## Computed values: density of states near the Fermi level, degree of spin polarisation near the Fermi level and maximum atomic spin moment of crystals that contain antimony

Below you will find 11 crystals that contain antimony. Their density of states near the Fermi level, degree of spin polarisation near the Fermi level and maximum atomic spin moment were calculated with r2SCAN, and VASP was the program used. One detail to keep in mind is that the crystal structures were relaxed with PBE before these calculations were made. Keep in mind that the mean atomic mass needs no calculation of this kind, since the formula already fixes it.

```
crystal        structure  DOS within 0.2 eV of the Fermi level (states/eV per atom)  degree of spin polarisation (%)  max. spin moment of an atom (μB)  mean atomic mass (u)
Mn6AlBSb             P-6                                                      0.548                            25.11                               3.2                  54.4
Mn2SbAs            P-6m2                                                      0.470                             1.63                               3.6                  76.6
MnCu3Sb2            P4mm                                                      0.296                             0.15                               4.0                  81.5
LaMnSbO           P4/nmm                                                      0.389                            44.56                               4.0                  82.9
CeTi2Ge2Sb          P4mm                                                      1.082                            59.15                               1.0                  83.8
MnCrSb2            P-3m1                                                      0.410                            22.96                               3.7                  87.6
FeSb           NiAs type                                                      1.124                            57.53                               2.2                  88.8
CeTi2Sn2Sb          P4mm                                                      1.300                            67.21                               1.0                  99.2
Mn2PbSb            P-6m2                                                      0.370                            15.76                               3.7                 109.7
Mn2BiSb            P-6m2                                                      0.388                             4.51                               3.8                 110.2
MnPtSb      half-Heusler                                                      0.306                            41.53                               4.1                 123.9
```

As a general pattern, the maximum atomic spin moment tends to be smaller where the density of states near the Fermi level is higher. Some crystals may not follow it. Looking closely, LaMnSbO and Mn2PbSb do not fit the pattern. The density of states near the Fermi level is 0.389 states/eV per atom for LaMnSbO and 0.370 states/eV per atom for Mn2PbSb, while the maximum atomic spin moment is 4.0 μB for LaMnSbO and 3.7 μB for Mn2PbSb, so the maximum atomic spin moment of LaMnSbO is larger. Here is another way to group the data. Taking only the 8 crystals that contain manganese, the mean density of states near the Fermi level is 0.397 states/eV per atom. All the others give 1.169 states/eV per atom. Whether all of these crystals can be made is not something these calculations show. Some of them exist only on paper.